# Calculated formation energy and shear modulus of crystals that contain gallium

For 6 crystals that contain gallium, we calculated the formation energy and shear modulus with PET-OMAD-S, using UPET 0.3.1. The results are collected in the table below. No calculation was needed for the mean atomic mass, which is given by the formula.

\begin{tabular}{lrrrr}
\hline
crystal & structure & formation energy (eV/atom) & mean atomic mass (u) & shear modulus (GPa) \\
\hline
GaAuSnS4 & I-4 & -0.38 & 73.4 & 18 \\
Ga3In3Sb5N & Cm & -0.01 & 98.0 & 23 \\
GaCN2 & P6\_3/mmc & 0.13 & 27.4 & 58 \\
GaB4As5 & Cm & 0.01 & 48.8 & 85 \\
AlGa4InN6 & P3 & -0.65 & 42.1 & 91 \\
Al5GaN6 & C2/m & -1.18 & 24.1 & 197 \\
\hline
\end{tabular}

As a rule, the mean atomic mass tends to be lower where the shear modulus is higher. An example that does not fit is Ga3In3Sb5N, whose shear modulus (23 GPa) is higher than that of GaAuSnS4 (18 GPa), although its mean atomic mass (98.0 u) is higher than that of GaAuSnS4 (73.4 u).